**Memo on defect formation energy and outward shift of the neighbours of carbon vacancies**

This memo covers 15 carbon vacancies. For each one the table gives the defect formation energy and outward shift of the neighbours, calculated with PET-OMat-S in UPET.

| crystal | crystal structure | defect | defect formation energy (eV) | mean outward shift of neighbours (Å) |
|---|---|---|---|---|
| SiC4 | R-3m | C vacancy (site 4 of 4), cell of 69 atoms | 4.16 | 0.283 |
| WMoSi4C6 | P3m1 | C vacancy (site 2 of 6), cell of 47 atoms | 1.87 | 0.225 |
| ZrSi5C6 | R3 | C vacancy (site 4 of 4), cell of 23 atoms | 2.83 | 0.167 |
| YNi2B2C | I4/mmm | C vacancy, cell of 29 atoms | 1.03 | 0.125 |
| Ta3NbC4 | Pm-3m | C vacancy (next to 6 Ta), cell of 31 atoms | 0.41 | 0.089 |
| Zr2Ta5C7 | C2/m | C vacancy (site 1 of 4), cell of 27 atoms | 0.62 | 0.083 |
| Hf4C3N | Pm-3m | C vacancy, cell of 31 atoms | 1.79 | 0.081 |
| TiTaC2 | P4/mmm | C vacancy (next to 4 Ta and 2 Ti), cell of 31 atoms | 0.79 | 0.079 |
| Ti5AlSiC3 | R3m | C vacancy (site 1 of 3), cell of 39 atoms | 2.51 | 0.063 |
| Zr3CN | R3c | C vacancy, cell of 29 atoms | 1.54 | 0.053 |
| TaC | P6_3/mmc | C vacancy, cell of 31 atoms | 1.70 | 0.039 |
| Nb4C3 | R-3m | C vacancy (site 2 of 2), cell of 27 atoms | -0.63 | 0.031 |
| GePbC2 | P-4m2 | C vacancy, cell of 31 atoms | -0.61 | -0.001 |
| Nb2VCN2 | I4/mmm | C vacancy, cell of 29 atoms | 0.10 | -0.013 |
| SiC5 | P3m1 | C vacancy (site 2 of 5), +0.75% biaxial strain in the (0001) plane, cell of 53 atoms | 0.26 | -0.426 |

The defect formation energy ranges from -0.63 eV for the C vacancy in Nb4C3 to 4.16 eV for the C vacancy in SiC4. In general, a larger outward shift of the neighbours goes with a higher defect formation energy in this set, with some exceptions.

An example against the trend: the C vacancy in YNi2B2C has a larger outward shift of the neighbours than the C vacancy in Ti5AlSiC3, 0.125 Å compared with 0.063 Å, and still a lower defect formation energy, 1.03 eV compared with 2.51 eV. The same happens with the C vacancy in Ta3NbC4 and the C vacancy in TaC. Although the C vacancy in Ta3NbC4 has the larger outward shift of the neighbours (0.089 Å versus 0.039 Å), its defect formation energy is lower: 0.41 eV against 1.70 eV for the C vacancy in TaC.

For the defects, which are neutral, the energies assume exchange of atoms with the pure elements.